Minimum optical phonon frequency and lattice parameter c of crystals of space group I-42m that contain oxygen

The table below lists the minimum optical phonon frequency and lattice parameter c of 13 crystals of space group I-42m that contain oxygen. All values were calculated with PBE in the unnamed code.

| crystal | min. optical phonon at Γ (cm⁻¹) | c (Å) |
|---|---|---|
| LuYAl2O6 | -191.53 | 7.4434 |
| SrTi2PbO6 | -169.88 | 7.9203 |
| SrCaRu2O6 | -152.36 | 7.9953 |
| SrCaSn2O6 | -141.58 | 8.2787 |
| SrCaHf2O6 | -130.32 | 8.3033 |
| SrHf2PbO6 | -84.98 | 8.3724 |
| SrZr2PbO6 | -91.01 | 8.4194 |
| Na3PO4 | 132.31 | 9.1236 |
| MgZn3O4 | 136.47 | 9.2258 |
| Na3BiO4 | 135.35 | 10.2633 |
| Hf3NbO8 | -58.32 | 10.4716 |
| Hf3TiO8 | 51.12 | 10.5228 |
| Zr2TiSnO8 | 82.53 | 10.6054 |

The table shows a tendency for the minimum optical phonon frequency to grow as the lattice parameter c grows. The tendency does not hold for Hf3NbO8 and Na3PO4. Of the two, Hf3NbO8 has the larger lattice parameter c, at 10.4716 Å compared with 9.1236 Å. Its minimum optical phonon frequency, however, is lower: -58.32 cm⁻¹ compared with 132.31 cm⁻¹. Hf3TiO8 and MgZn3O4 likewise do not follow the tendency. With 10.5228 Å, Hf3TiO8 has a larger lattice parameter c than MgZn3O4, which reaches 9.2258 Å. The minimum optical phonon frequency of Hf3TiO8 is nonetheless lower, at 51.12 cm⁻¹ against 136.47 cm⁻¹. Down the group, the minimum optical phonon frequency rises at each step: SrTi2PbO6 -169.88 cm⁻¹, SrZr2PbO6 -91.01 cm⁻¹, SrHf2PbO6 -84.98 cm⁻¹. A mean minimum optical phonon frequency of -128.36 cm⁻¹ is found for the 6 crystals that contain strontium. The rest of the table gives a mean of 41.13 cm⁻¹. Imaginary phonon frequencies appear in the table with a minus sign. A structure with such a mode is not stable in its present form. Whether each of these crystals can actually be made is not shown by such calculations. Some are known only on paper.